### Summary of change in volume per atom, maximum gap near the Fermi level and distance to the site's neighbours for point defects in crystals that contain aluminium

For 16 point defects in crystals that contain aluminium, the change in volume per atom, maximum gap near the Fermi level and distance to the site's neighbours were calculated with PBE, using CP2K, and are summarised in the table.

```
crystal,crystal structure,defect,change in volume (%),max. gap near the Fermi level (eV),mean distance to neighbours (Å)
AlGa2As3,P3m1,"Te-doped, cell of 24 atoms",3.585,0.306,2.73
AlGa4P5,I-4m2,10% Ge,1.681,1.158,2.48
AlGa5N6,P3m1,5.56% O,1.282,1.439,2.05
CsAlO2,Fd-3m,"N-doped, cell of 32 atoms",0.987,3.207,1.86
AlAs,zinc blende,"In-doped, cell of 54 atoms",0.850,1.573,2.63
Al3GaSbAs2P,Pm,"Cd-doped, cell of 32 atoms",0.834,0.206,2.67
Al4AsP3,P-4m2,"25% Ge, +1.5% biaxial strain in the (001) plane",0.587,0.928,2.46
Al3As2P,P3m1,"Ge-doped, cell of 24 atoms",0.559,0.722,2.51
AlIn2AsP2,I-4m2,"S-doped, cell of 30 atoms",0.242,0.651,2.65
Al3Ga2As3P2,Cm,16.7% Si,-0.070,1.165,2.41
Al3GaSb4,R3m,8.33% Zn,-0.235,0.409,2.66
AlInP2,P3m1,11.1% Zn,-0.242,1.354,2.43
GaAlP2,R3m,14.3% Si,-0.929,1.606,2.30
AlGaB2N4,P3m1,"Si-doped, cell of 32 atoms",-1.425,3.844,1.76
Al2AsP,P3m1,"C-doped, cell of 48 atoms",-2.240,1.219,2.04
ZnAl4SnO8,C2/m,12.5% N,-2.286,1.513,1.93
```

Values of the distance to the site's neighbours range from 1.76 Å for Si-doped AlGaB2N4 to 2.73 Å for Te-doped AlGa2As3. A larger distance to the site's neighbours mostly goes with a smaller maximum gap near the Fermi level. An exception is seen for In-doped AlAs and Al3Ga2As3P2 with 16.7% Si: In-doped AlAs has the larger distance to the site's neighbours of the two (2.63 Å against 2.41 Å), yet its maximum gap near the Fermi level is larger (1.573 eV against 1.165 eV).